The table below lists the density, formation energy and volume per atom of 9 crystals of space group Pmm2, calculated with PET-MAD-S 1.6 in UPET. No calculation is behind the mean atomic mass. It is fixed by the formula.

```
crystal      density (g/cm³)  mean atomic mass (u)  formation energy (eV/atom)  volume per atom (Å³)
Au3Pd                   16.9                   174                      -0.037                 17.13
In4B4Sb5As3              5.9                    84                       0.226                 23.43
ZrTaC2                   9.9                    74                      -0.286                 12.48
TaWN2                   15.6                    98                      -0.759                 10.43
Cu3AsP                   6.1                    59                       0.050                 16.01
Cu2AgPt                 12.7                   108                      -0.008                 14.06
AlInSbP                  4.5                    74                      -0.322                 27.23
Cu6SiSn                  8.5                    66                      -0.004                 12.87
InBSbN                   5.8                    65                      -0.005                 18.65
```

Density ranges from 4.5 g/cm³ for AlInSbP up to 16.9 g/cm³ for Au3Pd. By and large, density decreases as volume per atom increases across these crystals.

One exception: Au3Pd has the larger volume per atom (17.13 Å³ against 12.48 Å³ for ZrTaC2), yet its density (16.9 g/cm³) is higher than that of ZrTaC2 (9.9 g/cm³). Although Au3Pd takes up more volume per atom than ZrTaC2, its mean atomic mass of 174 u, against 74 u, is what makes it the denser of the two.